### Comparing density of states near the Fermi level and Fermi velocity across crystals that contain gallium

We calculated density of states near the Fermi level and Fermi velocity for 16 crystals that contain gallium. The method was PBE and the program was ABINIT. The results are collected in the table below.

| crystal | structure | DOS within 0.2 eV of the Fermi level (states/eV per atom) | mean Fermi velocity (×10⁵ m/s) |
|---|---|---|---|
| GaRu | CsCl type | 0.94 | 4.594 |
| TiGa2Ag | Heusler | 0.84 | 2.972 |
| GaCo | CsCl type | 0.63 | 2.693 |
| GaBi | CsCl type | 0.58 | 11.417 |
| GaBi | R-3m | 0.57 | 11.013 |
| GaCuO2 | P4/mmm | 0.49 | 4.026 |
| ZnGa2Pt | P-3m1 | 0.46 | 8.296 |
| GaSbP2 | P-4m2 | 0.45 | 5.117 |
| GaFe3 | Cu3Au type | 0.42 | 2.908 |
| GaCuO2 | P3m1 | 0.41 | 1.428 |
| Al2Ga | Immm | 0.40 | 13.344 |
| ZrGa3 | I4/mmm | 0.29 | 7.186 |
| LiGaAg2 | Heusler | 0.28 | 11.855 |
| GaN | WC type | 0.27 | 4.936 |
| GaInAsN | Pmm2 | 0.24 | 4.794 |
| AlGaAsN | R3m | 0.15 | 4.768 |

For the density of states near the Fermi level, the two ends of the range are GaRu and AlGaAsN. GaRu sits at the top with 0.94 states/eV per atom, and AlGaAsN sits at the bottom with 0.15 states/eV per atom. We find no clear trend connecting Fermi velocity and density of states near the Fermi level for these crystals. It helps to look at a subset. Among the crystals, 3 contain nitrogen. Their mean density of states near the Fermi level is 0.22 states/eV per atom, against 0.52 states/eV per atom for the remaining ones.